Effective hole mass, volume per atom and band gap for a set of crystals of two elements

Listed below are the effective hole mass, volume per atom and band gap of 9 crystals of two elements, as calculated in VASP with HSE06+D3. Unlike the other columns, the mean atomic mass is not calculated but is determined by the formula alone.

\begin{tabular}{lrrrrr}
\hline
crystal & structure & hole mass (mₑ) & volume per atom (Å³) & band gap (eV) & mean atomic mass (u) \\
\hline
MoSe2 & R3m & 0.88 & 20.1 & 1.47 & 85 \\
GaSe & R3m & 0.35 & 25.0 & 1.89 & 74 \\
HfS2 & CdI2 type & 0.80 & 22.7 & 1.97 & 81 \\
SiS2 & CdI2 type & 0.46 & 18.3 & 2.26 & 31 \\
SnS2 & P6\_3mc & 0.58 & 23.4 & 2.35 & 61 \\
PbO & Pbcm & 4.32 & 20.1 & 3.06 & 112 \\
HgBr & I4/mmm & 1.32 & 31.9 & 3.11 & 140 \\
BaO & rock salt & 0.94 & 20.9 & 3.28 & 77 \\
CS2 & Pbcn & 1.37 & 30.3 & 4.07 & 25 \\
\hline
\end{tabular}

Crystals with a larger band gap tend to have a larger effective hole mass as well, although the relation is not strict. SiS2 departs from this tendency: its band gap is larger than that of MoSe2 (2.26 eV against 1.47 eV), yet its effective hole mass is smaller (0.46 mₑ against 0.88 mₑ). Another case of this kind concerns BaO and PbO. Of the two, BaO has the larger band gap, 3.28 eV as opposed to 3.06 eV, whereas its effective hole mass is smaller: 0.94 mₑ against 4.32 mₑ for PbO. The largest effective hole mass in the table belongs to PbO, at 4.32 mₑ, while the smallest is that of GaSe, at 0.35 mₑ.